Table of band gaps for crystals that contain zinc

The band gaps listed here for 9 crystals that contain zinc are calculated values (PBE0, the unnamed code). Structures were relaxed beforehand with PBE. The mean atomic mass is not a calculated result but follows from the formula. These results say nothing about whether every crystal listed can be made. Some have only been proposed on paper.

| crystal | structure | mean atomic mass (u) | band gap (eV) |
|---|---|---|---|
| ScZnTlO4 | R3m | 54.1 | 2.8 |
| Mg3ZnO4 | R-3m | 25.3 | 5.6 |
| NbVZnCdO7 | P1 | 39.4 | 5.1 |
| Li2ZnSeO | P4/mmm | 34.8 | 1.9 |
| MgZnO2 | Pmc2_1 | 30.4 | 4.4 |
| ZnSiO3 | R-3 | 28.3 | 6.3 |
| HfTiZn2O6 | C2/m | 45.3 | 4.7 |
| MgZnO2 | Cm | 30.4 | 4.3 |
| ZnCd3O4 | C2/m | 58.3 | 1.7 |

A larger band gap generally goes with a lower mean atomic mass here, though not in every case. The tendency fails for NbVZnCdO7 compared with MgZnO2 (Cm). Its band gap is larger (5.1 eV against 4.3 eV), but its mean atomic mass is higher (39.4 u against 30.4 u).